This section reports formation energy, minimum optical phonon frequency and maximum zone-centre phonon frequency without LO shift of 11 crystals of space group P4/mmm, computed with r2SCAN in VASP. Unlike the other columns, the mean atomic mass is obtained from the formula and not computed.

```
crystal,formation energy (eV/atom),min. optical phonon at Γ (cm⁻¹),"max. phonon at Γ, no LO shift (cm⁻¹)",mean atomic mass (u)
TiVCN,-1.24,251,643,31
Al4Ni3Rh,-0.79,138,406,48
AlCuPt2,-0.75,97,255,120
Al2CoRu,-0.64,187,393,53
PbSnS2,-0.53,-126,126,98
ZrHfB2,-0.45,146,549,73
NiRuSi4,-0.35,132,396,45
FeNiSi4,-0.29,187,404,38
VPd,-0.19,162,239,79
TiAl3,-0.18,121,299,32
In2Co,0.03,80,231,96
```

TiVCN has the highest minimum optical phonon frequency in this set (251 cm⁻¹). The lowest value is that of PbSnS2 (-126 cm⁻¹). A higher minimum optical phonon frequency mostly goes with a higher maximum zone-centre phonon frequency without LO shift in this set. The tendency does not hold for Al2CoRu compared with Al4Ni3Rh. With a higher minimum optical phonon frequency (187 cm⁻¹, against 138 cm⁻¹ for Al4Ni3Rh), Al2CoRu has a lower maximum zone-centre phonon frequency without LO shift, 393 cm⁻¹ against 406 cm⁻¹. In the table below, imaginary phonon frequencies are listed as negative numbers. Any such mode indicates that the structure as given is not stable.